## Table of crystals that contain boron: volume per atom and density

With PET-OMat-S in UPET, the volume per atom and density were calculated for 11 crystals that contain boron. The results are listed in the table. Unlike the other columns, the mean atomic mass is taken from the formula. No calculation is needed for it.

<table>
<tr><th>crystal</th><th>structure</th><th>mean atomic mass (u)</th><th>volume per atom (Å³)</th><th>density (g/cm³)</th></tr>
<tr><td>MnBC</td><td>P-6m2</td><td>25.9</td><td>8.35</td><td>5.2</td></tr>
<tr><td>VWB4</td><td>P-6m2</td><td>46.3</td><td>8.82</td><td>8.7</td></tr>
<tr><td>MnCoNi2B2</td><td>Fmm2</td><td>42.1</td><td>8.84</td><td>7.9</td></tr>
<tr><td>Sc2InB2N5</td><td>R-3m</td><td>29.6</td><td>9.41</td><td>5.2</td></tr>
<tr><td>AlAuRu3B7</td><td>Pm</td><td>50.2</td><td>10.43</td><td>8.0</td></tr>
<tr><td>LiHgB2C2</td><td>P-3m1</td><td>42.2</td><td>10.59</td><td>6.6</td></tr>
<tr><td>Rh5B4</td><td>P6_3/mmc</td><td>62.0</td><td>10.92</td><td>9.4</td></tr>
<tr><td>V5SiB2</td><td>I4/mcm</td><td>38.1</td><td>11.24</td><td>5.6</td></tr>
<tr><td>ZnIr2B2</td><td>I4/mmm</td><td>94.3</td><td>11.39</td><td>13.7</td></tr>
<tr><td>Ga2BAs2P</td><td>Imm2</td><td>55.2</td><td>19.08</td><td>4.8</td></tr>
<tr><td>InBAs2</td><td>R3m</td><td>68.9</td><td>21.22</td><td>5.4</td></tr>
</table>

In most cases, a larger volume per atom goes with a higher mean atomic mass. Exceptions may occur. Against this tendency, the mean atomic mass of V5SiB2 (38.1 u) is lower than that of VWB4 (46.3 u), although V5SiB2 has a larger volume per atom (11.24 Å³ against 8.82 Å³). For V5SiB2, the volume per atom is 11.24 Å³, and for ZnIr2B2, 11.39 Å³. These are nearly the same. The mean atomic mass values, 38.1 u and 94.3 u, are not.